## Young's modulus, bulk modulus, volume per atom and density of crystals of space group P31m, calculated

This memo covers 9 crystals of space group P31m. For each, Young's modulus, bulk modulus, volume per atom and density were calculated with MACE-MPA-0, using MACE.

| crystal | Young's modulus (GPa) | bulk modulus (GPa) | volume per atom (Å³) | density (g/cm³) |
|---|---|---|---|---|
| Al5InN6 | 251 | 176.28 | 11.4 | 4.048 |
| Fe3Co3NiPd2 | 174 | 166.33 | 12.5 | 9.097 |
| Al3Ga2InP6 | 108 | 85.88 | 21.8 | 3.313 |
| Zn3Be3TeSe3S2 | 87 | 66.34 | 20.4 | 4.423 |
| Zn2Be3CdTe3Se3 | 73 | 57.84 | 24.3 | 5.075 |
| MgZn3Cd2S6 | 60 | 59.28 | 22.6 | 3.900 |
| Zn6Te5S | 56 | 47.32 | 28.1 | 5.239 |
| Zn6Te5Se | 56 | 47.39 | 28.8 | 5.338 |
| Zn6Te5O | 56 | 50.29 | 25.7 | 5.641 |

For crystals that contain zinc (6 of them), the average Young's modulus is 65 GPa. For the others it is 178 GPa. Crystals with a higher bulk modulus mostly have a higher Young's modulus as well. An exception: MgZn3Cd2S6 has a higher bulk modulus than Zn2Be3CdTe3Se3 (59.28 GPa, 57.84 GPa), but a lower Young's modulus (60 GPa, 73 GPa).